### Table of density of states near the Fermi level and net spin moment per atom for crystals of three elements

The table below lists the density of states near the Fermi level and net spin moment per atom of 13 crystals of three elements, which we calculate with PBEsol in GPAW. We take the structures from an earlier relaxation with PBE. The column for mean atomic mass comes from the formula alone.

```json
[
  {"crystal": "MnGeN2", "structure": "P3m1", "DOS within 0.2 eV of the Fermi level (states/eV per atom)": 0.498, "mean atomic mass (u)": 38.90, "net moment per atom (μB)": 0.6},
  {"crystal": "MnFeNi6", "structure": "P4/mmm", "DOS within 0.2 eV of the Fermi level (states/eV per atom)": 0.741, "mean atomic mass (u)": 57.87, "net moment per atom (μB)": 1.2},
  {"crystal": "Fe2Co3Ni3", "structure": "Pmmm", "DOS within 0.2 eV of the Fermi level (states/eV per atom)": 0.865, "mean atomic mass (u)": 58.07, "net moment per atom (μB)": 1.5},
  {"crystal": "TiCoCu2", "structure": "Pmmm", "DOS within 0.2 eV of the Fermi level (states/eV per atom)": 0.631, "mean atomic mass (u)": 58.47, "net moment per atom (μB)": 0.1},
  {"crystal": "Mn6GeSn", "structure": "P4/mmm", "DOS within 0.2 eV of the Fermi level (states/eV per atom)": 1.133, "mean atomic mass (u)": 65.12, "net moment per atom (μB)": 1.6},
  {"crystal": "ZrNbFe4", "structure": "F-43m", "DOS within 0.2 eV of the Fermi level (states/eV per atom)": 1.203, "mean atomic mass (u)": 67.92, "net moment per atom (μB)": 0.9},
  {"crystal": "SrCr2As2", "structure": "I4/mmm", "DOS within 0.2 eV of the Fermi level (states/eV per atom)": 0.694, "mean atomic mass (u)": 68.29, "net moment per atom (μB)": 0.0},
  {"crystal": "Mn3Ru3Ge2", "structure": "Amm2", "DOS within 0.2 eV of the Fermi level (states/eV per atom)": 0.945, "mean atomic mass (u)": 76.66, "net moment per atom (μB)": 0.9},
  {"crystal": "VW3Si5", "structure": "Imm2", "DOS within 0.2 eV of the Fermi level (states/eV per atom)": 0.504, "mean atomic mass (u)": 82.54, "net moment per atom (μB)": 0.1},
  {"crystal": "Mn3Fe5Pt2", "structure": "R-3m", "DOS within 0.2 eV of the Fermi level (states/eV per atom)": 1.542, "mean atomic mass (u)": 83.42, "net moment per atom (μB)": 1.8},
  {"crystal": "MnCo2Au", "structure": "Pmm2", "DOS within 0.2 eV of the Fermi level (states/eV per atom)": 0.914, "mean atomic mass (u)": 92.44, "net moment per atom (μB)": 1.7},
  {"crystal": "NiCu3Pt2", "structure": "P-3m1", "DOS within 0.2 eV of the Fermi level (states/eV per atom)": 0.840, "mean atomic mass (u)": 106.58, "net moment per atom (μB)": 0.1},
  {"crystal": "FeCoPt2", "structure": "I-4m2", "DOS within 0.2 eV of the Fermi level (states/eV per atom)": 0.920, "mean atomic mass (u)": 126.23, "net moment per atom (μB)": 1.4}
]
```

The density of states near the Fermi level ranges from 0.498 states/eV per atom for MnGeN2 to 1.542 states/eV per atom for Mn3Fe5Pt2. Crystals with a larger net spin moment per atom mostly have a higher density of states near the Fermi level as well. One departure is seen for MnCo2Au, whose net spin moment per atom of 1.7 μB is larger than the 0.9 μB of ZrNbFe4, while its density of states near the Fermi level of 0.914 states/eV per atom is lower than the 1.203 states/eV per atom of ZrNbFe4.